### Computed shear modulus, mean nearest-neighbour distance, maximum zone-centre phonon frequency without LO shift and elastic constant C12 for crystals of space group Fm-3m

For 18 crystals of space group Fm-3m, I ran PET-OMat-S calculations in UPET 0.3.1 and collected the shear modulus, mean nearest-neighbour distance, maximum zone-centre phonon frequency without LO shift and elastic constant C12 in the table below.

```
crystal,shear modulus (GPa),mean nearest-neighbour distance (Å),"max. phonon at Γ, no LO shift (cm⁻¹)",C12 (GPa)
Rb2WCl6,5.03,2.67,328.9,9.7
K2CuPbBr6,5.65,2.89,164.7,20.4
ZrNiF6,35.72,2.02,655.9,29.0
TiNiF6,38.23,1.90,665.9,32.3
Cu6Br3N,5.72,2.23,562.0,45.0
TiCu3,37.48,2.56,263.9,52.3
InAg6Sn,13.85,3.01,145.3,70.6
Sr2MnFeO6,79.72,2.10,613.5,73.7
BaSrHf2O6,99.42,2.26,814.5,79.6
Ca2NiMoO6,65.13,2.09,839.2,91.0
La2MnFeO6,53.63,2.12,619.0,95.8
Sr2FeSO6,62.71,1.95,701.6,109.5
GaCu7,45.06,2.58,240.9,118.0
Cu7Au,43.15,2.62,246.3,127.0
Ni7Sb,66.21,2.56,302.6,150.0
AuPt7,44.35,2.82,187.1,218.6
Ir7Sb,153.83,2.78,197.6,223.8
Ir7W,203.32,2.75,192.1,242.7
```

There is a tendency for the mean nearest-neighbour distance to be smaller where the maximum zone-centre phonon frequency without LO shift is higher. BaSrHf2O6 and ZrNiF6 go against this: the maximum zone-centre phonon frequency without LO shift of BaSrHf2O6 is higher (814.5 cm⁻¹ against 655.9 cm⁻¹), yet its mean nearest-neighbour distance is larger (2.26 Å against 2.02 Å). The extremes of the mean nearest-neighbour distance are InAg6Sn at 3.01 Å and TiNiF6 at 1.90 Å.